Computed band gaps of crystals that contain cadmium

FLEUR was used to compute the band gaps of 8 crystals that contain cadmium with WC. The table collects the results. The crystal structures were relaxed beforehand with a different method, r2SCAN. Unlike the other values, the mean atomic mass is fixed by the formula alone.

```
crystal       structure  mean atomic mass (u)  band gap (eV)
CdAl2O4          spinel                  32.9           2.72
Zn3CdS4           P-43m                  54.6           1.62
Zn3CdTe2Se2          Pm                  90.2           0.45
Cd3HgTe2Se2        P3m1                 118.9           0.00
CdTe                R3m                 120.0           0.55
ZnCd4HgTe6           Pm                 123.4           0.28
CdAu3             Fm-3m                 175.8           0.00
CdPb3        Cu3Au type                 183.5           0.00
```

Sort the crystals by band gap, and the mean atomic mass mostly falls as you go. ZnCd4HgTe6 and Cd3HgTe2Se2 go against the trend. The band gap is 0.28 eV for ZnCd4HgTe6 and 0.00 eV for Cd3HgTe2Se2. But the mean atomic mass is 123.4 u for ZnCd4HgTe6 and 118.9 u for Cd3HgTe2Se2, so it is higher for ZnCd4HgTe6.

With WC, calculated band gaps usually come out below the measured ones.